**Calculated volume per atom and shear modulus of crystals of four elements**

For this report, the volume per atom and shear modulus of 10 crystals of four elements were calculated with MACE-MPA-0 using MACE 0.3.16, and the results are collected in the following table.

```
crystal              volume per atom (Å³)  shear modulus (GPa)
CaZn5CdNi5 (P3m1)                   15.03                   40
BaCaZn2Ge2 (P-6m2)                  25.19                   26
AlNiCu2Ag (Pm)                      13.66                   41
Zr2HfMoN4 (Cm)                      11.87                  113
HfTiV2O8 (Pmmm)                     11.09                   85
Sc3InFe2S8 (R-3m)                   21.04                   23
MgZnCd2Se4 (P222_1)                 27.68                   17
MgSnPb2Te4 (P2/m)                   32.64                   20
Si6GeSn2C3 (Cm)                     17.31                   36
Lu2TaNbO8 (Immm)                    13.03                   82
```

There is a tendency in the table for a larger volume per atom to go together with a lower shear modulus, even if not every crystal fits it. BaCaZn2Ge2 does not follow this trend, however: its volume per atom is larger than that of Sc3InFe2S8 (25.19 Å³ against 21.04 Å³), yet its shear modulus, 26 GPa, is higher than the 23 GPa of Sc3InFe2S8.

Taking only the 3 crystals that contain zinc, the mean shear modulus is 28 GPa, while for the remaining crystals it is 57 GPa. The shear modulus ranges from 17 GPa for MgZnCd2Se4, which has the lowest shear modulus, up to 113 GPa for Zr2HfMoN4, which has the highest shear modulus.